The table lists the band gaps of 17 crystals that contain fluorine, calculated with PBE0 in the unnamed code. Unlike the calculated columns, the mean atomic mass comes from the formula.

```
crystal         structure  band gap (eV)  mean atomic mass (u)
SiF4                I-43m          11.07                    21
KMgF3    cubic perovskite          10.37                    24
BaF2             fluorite           9.52                    58
BaLiF3   cubic perovskite           9.50                    40
NaF             rock salt           9.22                    21
H4NF               P6_3mc           8.59                     6
RbZnF3   cubic perovskite           7.02                    42
ZnF2               rutile           6.89                    34
BaBrF              P4/nmm           6.78                    79
PbF2             fluorite           6.45                    82
KNiF3    cubic perovskite           6.03                    31
KCdF3    cubic perovskite           5.85                    42
BaFI               P4/nmm           5.67                    94
CsPbF3   cubic perovskite           4.60                    79
TlF                  Pbcm           4.48                   112
HgF2             fluorite           3.63                    80
GaF             CsCl type           1.41                    44
```

GaF sits at the bottom of the band gap range with 1.41 eV, and SiF4 at the top with 11.07 eV. In most cases, the higher the mean atomic mass, the smaller the band gap. Compared with KNiF3, BaF2 has a higher mean atomic mass (58 u versus 31 u) and yet a larger band gap (9.52 eV versus 6.03 eV).